## Computed static permittivity and effective electron mass of crystals that contain tellurium

Here are 12 crystals that contain tellurium with their static permittivity and effective electron mass, calculated with PBEsol using VASP.

```json
[
  {"crystal": "CsLaTe2", "structure": "R-3m", "static relative permittivity": 12.85, "electron mass (mₑ)": 0.504},
  {"crystal": "BaTeO4", "structure": "I4_1/a", "static relative permittivity": 11.15, "electron mass (mₑ)": 0.486},
  {"crystal": "MgZnTe2", "structure": "R3m", "static relative permittivity": 9.78, "electron mass (mₑ)": 0.114},
  {"crystal": "Mg3TeO6", "structure": "R-3", "static relative permittivity": 8.96, "electron mass (mₑ)": 0.415},
  {"crystal": "Cs2TeBr3Cl3", "structure": "Fmm2", "static relative permittivity": 8.23, "electron mass (mₑ)": 0.492},
  {"crystal": "Mg3CdTeSeS2", "structure": "Pmm2", "static relative permittivity": 8.03, "electron mass (mₑ)": 0.196},
  {"crystal": "MgTe", "structure": "wurtzite", "static relative permittivity": 7.93, "electron mass (mₑ)": 0.168},
  {"crystal": "Mg4Te2SeS", "structure": "P-42m", "static relative permittivity": 7.68, "electron mass (mₑ)": 0.222},
  {"crystal": "Mg4TeSeS2", "structure": "P3m1", "static relative permittivity": 7.61, "electron mass (mₑ)": 0.221},
  {"crystal": "Mg6TeSe3S2", "structure": "P3m1", "static relative permittivity": 7.40, "electron mass (mₑ)": 0.207},
  {"crystal": "Rb6TeSe2", "structure": "Immm", "static relative permittivity": 6.15, "electron mass (mₑ)": 0.301},
  {"crystal": "BeTeO4", "structure": "I-4", "static relative permittivity": 5.63, "electron mass (mₑ)": 0.656}
]
```

The effective electron mass and the static permittivity don't seem to be related in any clear way here. For BaTeO4 and Cs2TeBr3Cl3, a similar effective electron mass (0.486 mₑ, 0.492 mₑ) goes with a clearly different static permittivity (11.15, 8.23). Looking at effective electron mass, BeTeO4 comes out highest at 0.656 mₑ and MgZnTe2 lowest at 0.114 mₑ.